## Table of effective hole mass and formation energy for crystals that contain scandium

Here we compare 13 crystals that contain scandium. For each one the table gives the effective hole mass and formation energy. The values come from PBE calculations in Quantum ESPRESSO 7.5.

| crystal | structure | hole mass (mₑ) | formation energy (eV/atom) |
|---|---|---|---|
| YScAl2O6 | P-3m1 | 1.20 | −3.2138 |
| YSc3AlN5 | Imm2 | 0.38 | −1.6226 |
| LuScAl2O6 | I-42m | 1.09 | −3.1525 |
| ScAlCl6 | R-3 | 0.88 | −1.7642 |
| ScGaSb2Te5Se | Pm | 0.45 | −0.4429 |
| Sc5In2N7 | C2/m | 0.50 | −1.2589 |
| Sc2Zn2O5 | P6_3/mmc | 0.86 | −2.5105 |
| YSc2InN4 | P2/m | 0.42 | −1.2698 |
| ScInN2 | R-3m | 0.42 | −0.7739 |
| Sc4InN5 | I4/m | 0.44 | −1.4569 |
| ScInN2 | C2/c | 0.71 | −0.7638 |
| ScGa2BiO6 | R3 | 2.38 | −2.0082 |
| KScHf2O6 | Pmm2 | 1.88 | −3.1105 |

The formation energy and the effective hole mass tend to move in opposite directions. A higher formation energy usually goes with a smaller effective hole mass. YSc3AlN5 has a formation energy of −1.6226 eV/atom and an effective hole mass of 0.38 mₑ. ScInN2 (C2/c) has a higher formation energy, −0.7638 eV/atom. Its effective hole mass, 0.71 mₑ, is nonetheless larger. This pair goes against the trend. We see the same break with ScGa2BiO6 and LuScAl2O6. For ScGa2BiO6, the formation energy is −2.0082 eV/atom and the effective hole mass is 2.38 mₑ. For LuScAl2O6, the formation energy is −3.1525 eV/atom and the effective hole mass is 1.09 mₑ. So ScGa2BiO6 has the higher formation energy, yet its effective hole mass is larger. The mean effective hole mass is 1.48 mₑ for the 5 crystals that contain oxygen and 0.53 mₑ for all others.